# Films that contain arsenic: electron affinity, ionisation energy and minimum direct gap

The table holds 11 films that contain arsenic. It lists their electron affinity, ionisation energy and minimum direct gap. VASP was used to compute these with HSE06. The structures used here come from a relaxation with PBEsol.

| crystal | crystal structure | film | electron affinity (eV) | ionisation energy (eV) | minimum direct gap (eV) |
|---|---|---|---|---|---|
| MgGeAs2(110) | I-42d | 10.6 Å | 4.109 | 5.64 | 1.6 |
| In3SbAsP(010) | Imm2 | 10.9 Å | 3.845 | 5.04 | 1.2 |
| Al5Sb3As2(11-20) | – | 11 Å, As at the surface | 3.802 | 5.65 | 2.0 |
| In3SbAs2(11-20) | P3m1 | 8.8 Å | 3.770 | 5.17 | 1.4 |
| Ga3SbAsP(010) | Imm2 | 8.1 Å | 3.746 | 5.04 | 1.4 |
| B3BiSbAs(11-20) | P3m1 | 3.7 Å | 3.642 | 5.35 | 2.0 |
| Al4SbAs2P(010) | Cm | 4.1 Å | 3.510 | 6.03 | 2.7 |
| Al3Sb2As(11-20) | P3m1 | 4.2 Å | 3.507 | 5.74 | 2.4 |
| Ga3SbAs2(11-20) | P3m1 | 4.1 Å | 3.501 | 5.49 | 2.2 |
| AlIn2SbAs2(010) | Imm2 | 4.3 Å | 3.449 | 5.13 | 1.7 |
| AlGaInAs3(11-20) | P3m1 | 4.1 Å | 3.374 | 5.73 | 2.5 |

Crystals with a larger minimum direct gap mostly have a higher ionisation energy as well. This is a tendency, not a strict rule. B3BiSbAs(11-20) and MgGeAs2(110) go against this tendency. B3BiSbAs(11-20) has the larger minimum direct gap, 2.0 eV against 1.6 eV. Yet its ionisation energy is lower, 5.35 eV against 5.64 eV. Consider the 5 crystals that contain aluminium. On average their minimum direct gap is 2.3 eV. The other crystals average 1.6 eV.